## The density and volume per atom of crystals of space group Fd-3m as calculated

The density and volume per atom shown in the table for 8 crystals of space group Fd-3m are not measured but computed, using PET-OMat-S as implemented in UPET 0.3.1. The mean atomic mass given in the table is not a result of the calculations but follows directly from the chemical formula.

| crystal | density (g/cm³) | mean atomic mass (u) | volume per atom (Å³) |
|---|---|---|---|
| ZrS2 | 3.6 | 51.8 | 23.934 |
| AgAu | 14.2 | 152.4 | 17.832 |
| Nb2CN | 7.8 | 53.0 | 11.325 |
| TiS2 | 3.1 | 37.3 | 19.769 |
| HfS2 | 5.8 | 80.9 | 23.231 |
| GaInAs2 | 6.4 | 83.6 | 21.615 |
| In3O4 | 6.6 | 58.4 | 14.745 |
| Ir | 20.4 | 192.2 | 15.629 |

ZrS2 stands out with a volume per atom of 23.934 Å³, the largest in the table, while the volume per atom of Nb2CN, at 11.325 Å³, is the smallest. The table suggests that the volume per atom runs against the density, so that a higher density generally goes along with a smaller volume per atom. A counterexample is provided by AgAu, whose density of 14.2 g/cm³ is higher than the 6.6 g/cm³ of In3O4, while its volume per atom (17.832 Å³) is nevertheless larger than the 14.745 Å³ of In3O4. Density is the mean atomic mass divided by the volume per atom, and this explains why AgAu is denser than In3O4 despite having the larger volume per atom. The atoms of AgAu are heavier on average, 152.4 u as opposed to 58.4 u, and the higher mass outweighs the larger volume. A mean volume per atom of 22.311 Å³ is found for the 3 crystals that contain sulfur, against 16.229 Å³ for all the rest. No simple group trend appears in TiS2 19.769 Å³, ZrS2 23.934 Å³, HfS2 23.231 Å³: as one element moves down its group, the volume per atom goes up at some steps and down at others.